Formation energy, maximum atomic spin moment and band gap across crystals that contain zinc

This table holds calculated values of the formation energy, maximum atomic spin moment and band gap for 6 crystals that contain zinc. The calculations were done in GPAW at the PBEsol level. The mean atomic mass is not a calculated result. It follows directly from the chemical formula.

```
crystal,structure,formation energy (eV/atom),max. spin moment of an atom (μB),mean atomic mass (u),band gap (eV)
MnZnSe2,C2/m,-0.3270,4.00,70,0.00
MnZnSe2,P-6m2,-0.2857,4.18,70,0.00
MgV2ZnO6,Amm2,-2.2500,0.99,29,0.80
MnZnTe2,R-3m,-0.0529,3.46,94,0.00
MnZnSe2,Cm,-0.4523,3.97,70,0.97
MnZnAs,P4/nmm,0.1295,2.80,65,0.00
```

- Crystals with a larger band gap mostly have a lower formation energy, although this is a tendency rather than a strict rule.
- Not every pair follows this. Although MnZnSe2 (Cm) has a larger band gap than MgV2ZnO6 (0.97 eV against 0.80 eV), its formation energy is higher (-0.4523 eV/atom against -2.2500 eV/atom).
- For the formation energy, the two extremes are MnZnAs, at 0.1295 eV/atom, and MgV2ZnO6, at -2.2500 eV/atom.